Mean nearest-neighbour distance and density of crystals of space group R3m that contain arsenic

For 15 crystals of space group R3m that contain arsenic I calculated the mean nearest-neighbour distance and density with PET-OMAD-S, using UPET, and collected the results below. Mean atomic mass is listed for reference. It follows from the formula.

```json
[
  {"crystal": "Ga4In4Bi4SbAs3", "mean nearest-neighbour distance (Å)": 2.6559, "density (g/cm³)": 6.495, "mean atomic mass (u)": 120.04},
  {"crystal": "BePbAsP", "mean nearest-neighbour distance (Å)": 2.3614, "density (g/cm³)": 6.144, "mean atomic mass (u)": 80.53},
  {"crystal": "Ga5Sb3As2", "mean nearest-neighbour distance (Å)": 2.5378, "density (g/cm³)": 5.482, "mean atomic mass (u)": 86.37},
  {"crystal": "GaInAs2", "mean nearest-neighbour distance (Å)": 2.5018, "density (g/cm³)": 5.440, "mean atomic mass (u)": 83.60},
  {"crystal": "CdGeAs2", "mean nearest-neighbour distance (Å)": 2.4712, "density (g/cm³)": 5.402, "mean atomic mass (u)": 83.72},
  {"crystal": "In5As2P3", "mean nearest-neighbour distance (Å)": 2.5677, "density (g/cm³)": 5.117, "mean atomic mass (u)": 81.69},
  {"crystal": "Al2In3As4N", "mean nearest-neighbour distance (Å)": 2.4103, "density (g/cm³)": 5.065, "mean atomic mass (u)": 71.21},
  {"crystal": "In7As2P5", "mean nearest-neighbour distance (Å)": 2.5606, "density (g/cm³)": 5.018, "mean atomic mass (u)": 79.18},
  {"crystal": "AlCdAsSe", "mean nearest-neighbour distance (Å)": 2.4806, "density (g/cm³)": 4.847, "mean atomic mass (u)": 73.32},
  {"crystal": "GaSbAsP", "mean nearest-neighbour distance (Å)": 2.4684, "density (g/cm³)": 4.642, "mean atomic mass (u)": 74.34},
  {"crystal": "AlInAsP", "mean nearest-neighbour distance (Å)": 2.4721, "density (g/cm³)": 4.271, "mean atomic mass (u)": 61.92},
  {"crystal": "Al4GaAs4P", "mean nearest-neighbour distance (Å)": 2.4280, "density (g/cm³)": 3.777, "mean atomic mass (u)": 50.83},
  {"crystal": "Al8Sb3AsP4", "mean nearest-neighbour distance (Å)": 2.4317, "density (g/cm³)": 3.409, "mean atomic mass (u)": 48.75},
  {"crystal": "K4ZnBiAs", "mean nearest-neighbour distance (Å)": 3.0000, "density (g/cm³)": 3.039, "mean atomic mass (u)": 72.24},
  {"crystal": "K4CdAsP", "mean nearest-neighbour distance (Å)": 2.9276, "density (g/cm³)": 2.455, "mean atomic mass (u)": 53.53}
]
```

The highest density belongs to Ga4In4Bi4SbAs3 (6.495 g/cm³), the lowest to K4CdAsP (2.455 g/cm³). As a rule, though with exceptions, the mean atomic mass is higher where the density is higher. Compare BePbAsP and CdGeAs2: BePbAsP has a density of 6.144 g/cm³ and CdGeAs2 one of 5.402 g/cm³, so BePbAsP has the higher density. Its mean atomic mass is lower, though: 80.53 u for BePbAsP, 83.72 u for CdGeAs2. Density is mean atomic mass over volume per atom. For CdGeAs2 the atoms are heavier than for BePbAsP, but the volume per atom is larger too, 25.7 Å³ against 21.8 Å³, and by enough to make CdGeAs2 the less dense of the two. The same thing happens with Al2In3As4N and GaSbAsP. With 5.065 g/cm³, Al2In3As4N has the higher density (against 4.642 g/cm³ for GaSbAsP), but its mean atomic mass is lower: 71.21 u against 74.34 u. The atoms of GaSbAsP take up more room than those of Al2In3As4N (26.6 Å³ against 23.3 Å³ per atom). That alone makes GaSbAsP the less dense crystal, even though its atoms are heavier, because density is mean atomic mass over volume per atom.